Listed below are the effective electron mass and band gap of 19 crystals that contain tungsten. All values were calculated with PBEsol in VASP 6.6.1.

| crystal | structure | electron mass (mₑ) | band gap (eV) |
|---|---|---|---|
| ZnWO4 | P2/c | 1.37 | 2.79 |
| ZrWO5 | Pmn2_1 | 0.68 | 1.03 |
| Ag4WMoO8 | F-43m | 0.65 | 1.63 |
| BaSrCaWO6 | I-4 | 0.94 | 3.04 |
| Li2TiWO6 | P4/m | 0.47 | 1.54 |
| Zn6WTeN8 | Pm | 0.32 | 1.14 |
| WO3 | Pbcn | 0.36 | 1.37 |
| Ti3WPb3O12 | R3 | 3.40 | 3.35 |
| W3MoS12 | P4 | 0.39 | 0.92 |
| LiLaW2O8 | I-4 | 1.90 | 4.03 |
| HfWO5 | C2 | 1.97 | 2.43 |
| WSi2GeO8 | P3m1 | 1.71 | 2.49 |
| Ba2WPbO6 | I4/m | 0.66 | 1.95 |
| Li2WGeO6 | P4/m | 0.39 | 1.66 |
| Sr2MgWO6 | I4/m | 1.16 | 3.02 |
| WS3 | Cmce | 0.37 | 0.64 |
| WMoS6 | P2_1 | 0.74 | 1.02 |
| WSnO5 | C2 | 1.20 | 2.30 |
| ZrHfW2N4O4 | P1 | 0.93 | 0.86 |

The effective electron mass ranges from 0.32 mₑ for Zn6WTeN8 to 3.40 mₑ for Ti3WPb3O12. As a tendency, a larger band gap is found together with a larger effective electron mass. Compared with Li2WGeO6, ZrHfW2N4O4 has the larger effective electron mass (0.93 mₑ against 0.39 mₑ), yet its band gap is smaller, at 0.86 eV against 1.66 eV. With almost equal effective electron mass (0.94 mₑ vs. 0.93 mₑ), BaSrCaWO6 and ZrHfW2N4O4 still differ clearly in band gap (3.04 eV vs. 0.86 eV).